## Crystals of space group Fmm2: density and volume per atom

We calculated the density and volume per atom of 13 crystals of space group Fmm2. The method was PET-MAD-S 1.6, and the program was UPET. The mean atomic mass is given for reference. It is obtained from the formula, not from the calculations.

| crystal | mean atomic mass (u) | density (g/cm³) | volume per atom (Å³) |
|---|---|---|---|
| Ta4C3N | 97 | 14.212 | 11.3 |
| W3Si5Ge | 85 | 10.360 | 13.6 |
| W3Si4Ge2 | 90 | 10.735 | 13.9 |
| Ba3Ti2O7 | 52 | 5.965 | 14.4 |
| ZnRh2Ge3 | 82 | 8.694 | 15.6 |
| TiAlW | 86 | 8.983 | 15.9 |
| AlAg12SiSb2 | 100 | 9.131 | 18.1 |
| Ag12Sn3Sb | 111 | 9.661 | 19.0 |
| Al2Ga2As3P | 56 | 4.192 | 22.2 |
| Si2Ge4SnPb | 84 | 5.415 | 25.8 |
| Cs2PtCl3F3 | 69 | 4.428 | 26.0 |
| Cs2PtBr3F3 | 84 | 4.849 | 28.8 |
| Cs2PtI3F3 | 100 | 4.895 | 33.9 |

The volume per atom of Cs2PtI3F3 is the largest in this set, at 33.9 Å³. At the other end, Ta4C3N has a volume per atom of 11.3 Å³. Density and volume per atom tend to move in opposite directions. Where the density is higher, the volume per atom is usually smaller. The trend does not hold for Ag12Sn3Sb and Ba3Ti2O7. Ag12Sn3Sb has a higher density than Ba3Ti2O7 (9.661 g/cm³ and 5.965 g/cm³). Its volume per atom of 19.0 Å³ is still larger than the 14.4 Å³ of Ba3Ti2O7. Density is mean atomic mass divided by volume per atom. For Ag12Sn3Sb, the volume per atom is larger than for Ba3Ti2O7. The mean atomic mass, however, is 111 u compared with 52 u. This is why Ag12Sn3Sb has the higher density. For Cs2PtCl3F3 26.0 Å³, Cs2PtBr3F3 28.8 Å³, Cs2PtI3F3 33.9 Å³, the volume per atom increases monotonically. The only change along the series is one element descending its group. Averaged over the 3 crystals that contain fluorine, the volume per atom is 29.6 Å³. Averaged over the rest, it is 17.0 Å³.